Calculated density of states near the Fermi level and change in volume per atom of point defects in crystals that contain selenium

Using VASP 6.6.1 at the rev-vdW-DF2 level, we obtain the density of states near the Fermi level and change in volume per atom of 8 point defects in crystals that contain selenium, listed in the table.

| crystal | crystal structure | defect | DOS within 0.4 eV of the Fermi level (states/eV per atom) | change in volume (%) |
|---|---|---|---|---|
| TiMo3Te6Se2 | P3m1 | 16.7% Sb | 0.371 | 2.336 |
| PtTeSe | C2/m | 8.33% In | 0.339 | 1.634 |
| Pt2TeSe3 | P3m1 | 25% Fe | 0.638 | -1.702 |
| TiMoTe2Se2 | P3m1 | 12.5% I | 0.609 | -0.438 |
| GeSe2 | CdI2 type | 5.56% P | 0.408 | -3.813 |
| Pt2Se3S | Pm | Sb-doped, cell of 24 atoms | 0.269 | 3.356 |
| TiSe2 | CdI2 type | As-doped, cell of 27 atoms | 0.352 | -0.818 |
| Pt3TeSe5 | P3m1 | 5% Cl | 0.357 | 0.121 |

Crystals with a larger change in volume per atom mostly have a lower density of states near the Fermi level. A case that does not fit is the comparison of TiMo3Te6Se2 with 16.7% Sb (change in volume per atom 2.336 %, density of states near the Fermi level 0.371 states/eV per atom) with As-doped TiSe2 (change in volume per atom -0.818 %, density of states near the Fermi level 0.352 states/eV per atom), where the larger change in volume per atom is accompanied by a higher density of states near the Fermi level.